Results for sheets that contain indium: minimum direct gap and interlayer binding energy

This brief records the minimum direct gap and interlayer binding energy calculated for 9 sheets that contain indium. All values came from PBE+D3(BJ) calculations run in Quantum ESPRESSO.

```
crystal                            form  minimum direct gap (eV)  binding energy of the two layers (J/m²)
In2TeSe      parallel, Se over a hollow                    0.895                                    0.308
InSe      turned 180°, Se over a hollow                    1.050                                    0.305
InTe         parallel, Te over a hollow                    1.057                                    0.303
GaInSe2         turned 180°, Se over Ga                    1.109                                    0.298
GaInTeSe     parallel, Se over a hollow                    1.113                                    0.309
GaInSeS             parallel, Se over S                    1.183                                    0.196
In2SeS        parallel, S over a hollow                    1.221                                    0.296
GaInS2      parallel, S over a deeper S                    1.403                                    0.287
InS           parallel, S over a hollow                    1.420                                    0.286
```

- Crystals with a larger minimum direct gap mostly had a lower interlayer binding energy.
- An exception appeared between GaInTeSe and InSe. The minimum direct gap was 1.113 eV for GaInTeSe and 1.050 eV for InSe, but the interlayer binding energy was 0.309 J/m² and 0.305 J/m², so the interlayer binding energy of GaInTeSe was higher.
- The 4 crystals that contain sulfur had a mean minimum direct gap of 1.307 eV. The others had a mean of 1.045 eV.
- The largest minimum direct gap in the table belonged to InS (1.420 eV), the smallest to In2TeSe (0.895 eV).